This entry collects density of states near the Fermi level and lattice parameter a of 11 crystals of space group P4/nmm. We calculated everything with rVV10, using the unnamed code. Mean atomic mass comes straight from the formula, not from the calculations.

```
crystal,DOS within 0.2 eV of the Fermi level (states/eV per atom),a (Å),mean atomic mass (u)
AgPbSeBr,0.22,4.7961,118
AgPbSBr,0.18,4.6087,107
FeTe,0.64,3.6606,92
SiSnTe,0.48,3.8019,91
Cd2SeS,0.19,3.9995,84
TiNbSe,0.65,3.3851,73
V2Se,0.89,3.1721,60
CuSnO2,0.35,3.8614,54
FeS,0.53,3.6133,44
ZnGeO2,0.14,3.8336,43
CuO,0.51,3.8706,40
```

The density of states near the Fermi level of V2Se is highest in the table at 0.89 states/eV per atom, while that of ZnGeO2 is lowest at 0.14 states/eV per atom. There is a general tendency for a higher density of states near the Fermi level to come with a smaller lattice parameter a. AgPbSeBr and ZnGeO2 don't fit this. The density of states near the Fermi level of AgPbSeBr is higher (0.22 states/eV per atom vs. 0.14 states/eV per atom), but its lattice parameter a of 4.7961 Å is larger than the 3.8336 Å of ZnGeO2.